Table of maximum atomic orbital moments for crystals that contain vanadium

Below are the maximum atomic orbital moments of 16 crystals that contain vanadium. They were calculated with r2SCAN+SOC. The program was VASP 6.6.1. The structures used here were not relaxed with the same method. Their relaxation had been done with r2SCAN. Unlike the other columns, the mean atomic mass does not come from the calculations. It is read off the formula.

| crystal | max. orbital moment of an atom (μB) | mean atomic mass (u) |
|---|---|---|
| VCo (CsCl type) | 0.042 | 54.9 |
| VO (P-62m) | 0.034 | 33.5 |
| TiNbV2O8 (P2/m) | 0.033 | 30.9 |
| VO2 (Pbcn) | 0.028 | 27.6 |
| Ti3VN4 (Pm-3m) | 0.027 | 31.3 |
| Sr2VO4 (I4/mmm) | 0.025 | 41.5 |
| V3GeS8 (Immm) | 0.023 | 40.2 |
| VO2 (P4_2/mnm) | 0.022 | 27.6 |
| VO2 (rutile) | 0.022 | 27.6 |
| SrVO3 (cubic perovskite) | 0.021 | 37.3 |
| V2CoNi2Si4 (P3m1) | 0.016 | 43.4 |
| ZrVN2 (P4/mmm) | 0.013 | 42.5 |
| MgVN2 (P3m1) | 0.011 | 25.8 |
| VIrO4 (Cmmm) | 0.010 | 51.2 |
| MgVN2 (P6_3/mmc) | 0.005 | 25.8 |
| VAu (P4/nmm) | 0.003 | 124.0 |

The largest maximum atomic orbital moment belongs to VCo. The smallest maximum atomic orbital moment belongs to VAu. No clear link between the mean atomic mass and the maximum atomic orbital moment appears in this table.